The Young's modulus, mean nearest-neighbour distance and transverse speed of sound of some crystals that contain tantalum

We calculated the Young's modulus, mean nearest-neighbour distance and transverse speed of sound of 11 crystals that contain tantalum with PET-OMat-S. The calculations were run in UPET. The results are in the table. Unlike the other columns, the mean atomic mass is not calculated. It is taken from the formula.

```
crystal            Young's modulus (GPa)  mean atomic mass (u)  mean nearest-neighbour distance (Å)  transverse speed of sound (km/s)
TaNbC2 (P4/mmm)                   423.31                 74.47                               2.2450                              3.91
TiTa3B4 (Pm-3m)                   319.03                 79.24                               2.2894                              3.39
Ti2TaWN2 (P4mm)                   239.72                 81.42                               2.1905                              2.91
Ta2NbCr3N6 (P31m)                 114.07                 57.90                               1.9461                              2.25
TiTaSi2Ge2 (C2)                   243.08                 71.71                               2.5986                              3.59
TaVNi6 (Pmm2)                     231.33                 73.01                               2.4816                              2.91
TaRe2 (I4/mmm)                    347.64                184.46                               2.7409                              2.65
Ta2NbVN4 (Pmm2)                   538.82                 70.22                               2.1880                              4.44
Ta2CrC3 (P-3m1)                   417.43                 74.99                               2.1659                              3.77
TaAlCu2 (P4/mmm)                  169.26                 83.76                               2.5941                              2.55
TiTaCo2 (P4/mmm)                  166.03                 86.67                               2.5580                              2.40
```

Of all the crystals, Ta2NbVN4 has the highest transverse speed of sound (4.44 km/s). Ta2NbCr3N6 has the lowest transverse speed of sound (2.25 km/s). In most cases, a higher Young's modulus goes with a higher transverse speed of sound. There may be exceptions. TaRe2 and TiTaSi2Ge2 go against this trend. The Young's modulus of TaRe2 is higher (347.64 GPa against 243.08 GPa). But its transverse speed of sound is lower (2.65 km/s against 3.59 km/s).